We now look at 8 films that contain carbon. Their band gap, electron affinity and ionisation energy, as given below, come from rev-vdW-DF2 calculations carried out in CP2K. Before these calculations, the structures were relaxed with a different method, PBE.

```
crystal           crystal structure   film  band gap (eV)  electron affinity (eV)  ionisation energy (eV)
Si3Ge3SnC(010)                   Cm  3.8 Å          0.710                   4.049                   4.759
TaSiC2(11-20)                   R3m  6.4 Å          0.204                   4.301                   4.506
Si2Ge2SnC(100)                 Imm2  3.8 Å          0.854                   4.224                   5.078
SnGeSiC(11-20)                 P3m1  3.7 Å          0.688                   3.927                   4.615
SiSnC2(110)                   I-42d  8.4 Å          0.306                   4.971                   5.277
HfSiC2(11-20)                   R3m  9.9 Å          0.756                   3.140                   3.897
HfTiSi2C4(11-20)               P3m1  8.1 Å          0.932                   3.154                   4.086
VAlC2(11-20)                   P3m1  6.8 Å          0.349                   4.199                   4.548
```

For the electron affinity, the two extremes are SiSnC2(110), at 4.971 eV, and HfSiC2(11-20), at 3.140 eV. Crystals with a larger electron affinity mostly have a higher ionisation energy as well, although this is a tendency rather than a strict rule.

An exception appears with TaSiC2(11-20) and Si3Ge3SnC(010). The ionisation energy of TaSiC2(11-20) is lower (4.506 eV, against 4.759 eV for Si3Ge3SnC(010)), even though TaSiC2(11-20) has the larger electron affinity (4.301 eV, against 4.049 eV). The mean electron affinity is 4.293 eV among the 4 crystals that contain tin and 3.699 eV among the rest.